## Point defects in crystals that contain gold compared by distance to the site's neighbours and change in volume per atom

This table gathers the distance to the site's neighbours and change in volume per atom of 13 point defects in crystals that contain gold, all computed at the EAM level with LAMMPS.

| crystal | crystal structure | defect | mean distance to neighbours (Å) | change in volume (%) |
|---|---|---|---|---|
| AgAu3 | Cu3Au type | Pb-doped, cell of 32 atoms | 3.00 | 2.4 |
| Au | Cmcm | 12.5% Ag, +0.8% biaxial strain in the (11-20) plane | 2.92 | -0.2 |
| TiAu4 | I4/m | Ag-doped, cell of 30 atoms | 2.92 | -0.1 |
| AgAu2Pd | P2/m | 12.5% Mg | 2.90 | 1.3 |
| Au2Pb | cubic Laves | Ag-doped, cell of 24 atoms | 2.88 | 0.1 |
| Ag5Au | P-3m1 | Pd-doped, cell of 24 atoms | 2.87 | -0.7 |
| Ag3Au | P-6m2 | 11.1% Pt | 2.85 | -0.6 |
| AuPd | R-3m | 25% Pt, +1% biaxial strain in the (0001) plane | 2.82 | -1.0 |
| CuAu7 | Fm-3m | 14.3% Ni | 2.81 | -4.4 |
| AuPt7 | Fm-3m | 3.57% Pd | 2.79 | -0.1 |
| AuPt | WC type | Cu-doped, cell of 36 atoms | 2.79 | -1.0 |
| Cu3Au | Cu3Au type | Pt-doped, cell of 32 atoms | 2.62 | -1.4 |
| Ni7Au | Fm-3m | Co-doped, cell of 32 atoms | 2.49 | -1.5 |

Of all the entries, Pb-doped AgAu3 shows the largest change in volume per atom and CuAu7 with 14.3% Ni the smallest: 2.4 % against -4.4 %. As a rule, though not without exceptions, the distance to the site's neighbours rises with the change in volume per atom. The tendency does not hold everywhere. For AuPt7 with 3.57% Pd, the change in volume per atom is -0.1 %, above the -0.7 % of Pd-doped Ag5Au, but the distance to the site's neighbours of AuPt7 with 3.57% Pd, 2.79 Å, is smaller than that of Pd-doped Ag5Au, 2.87 Å.